# Films with (100) faces and their minimum direct gap, ionisation energy and electron affinity

This section treats 20 films with (100) faces. The table gives their minimum direct gap, ionisation energy and electron affinity, each computed with PBE+D4 in CP2K. The geometries rest on PBEsol, with which we relax each crystal before the calculations reported here.

| crystal | crystal structure | film | minimum direct gap (eV) | ionisation energy (eV) | electron affinity (eV) |
|---|---|---|---|---|---|
| CsCNO(100) | Pnma | 11.7 Å | 4.446 | 5.77 | 1.32 |
| Sr4Sb2O(100) | I4/mmm | 9.9 Å | 0.434 | 2.71 | 2.27 |
| CsSrBr3(100) | Pnma | 4.2 Å | 3.682 | 6.09 | 2.40 |
| Ca4P2O(100) | I4/mmm | 11.1 Å | 0.185 | 2.88 | 2.69 |
| MgH2(100) | rutile | 20.1 Å | 3.668 | 6.26 | 3.01 |
| MgZn2Te2Se(100) | Imm2 | 6.4 Å | 1.959 | 5.16 | 3.44 |
| CsAg3S2(100) | C2/m | 14.6 Å | 0.526 | 3.97 | 3.44 |
| Zn3SeS2(100) | Imm2 | 7.7 Å | 2.346 | 5.93 | 3.58 |
| In5Sb2As3(100) | I-4m2 | 4.4 Å | 0.956 | 4.75 | 3.79 |
| Cd3Hg2Te5(100) | I-4m2 | 9.2 Å | 1.196 | 5.06 | 3.87 |
| AlGa4As5(100) | I-4 | 18.0 Å | 1.053 | 4.94 | 4.00 |
| Zn2HgSeS2(100) | Imm2 | 5.9 Å | 1.678 | 5.71 | 4.03 |
| GaInAs2(100) | – | 12 Å, As at the surface | 0.933 | 4.98 | 4.05 |
| Ga3In3As5P(100) | – | 12 Å, P at the surface | 0.953 | 5.13 | 4.17 |
| GaIn2As2N(100) | Imm2 | 5.8 Å | 0.859 | 4.86 | 4.18 |
| Ga3In3As5N(100) | – | 12 Å, N at the surface | 0.648 | 4.92 | 4.27 |
| SiO2(100) | Pna2_1 | 10.2 Å | 2.683 | 6.97 | 4.30 |
| In3AsP2(100) | I-4m2 | 6.3 Å | 1.017 | 5.12 | 4.64 |
| Ga2O3(100) | C2/m | 11.9 Å | 2.256 | 7.02 | 4.77 |
| Al5As3P2(100) | Imm2 | 5.9 Å | 0.485 | 5.49 | 5.25 |

We find no clear connection between the ionisation energy and the electron affinity of these crystals. The 3 crystals that contain caesium have a mean electron affinity of 2.39 eV, the others one of 3.90 eV.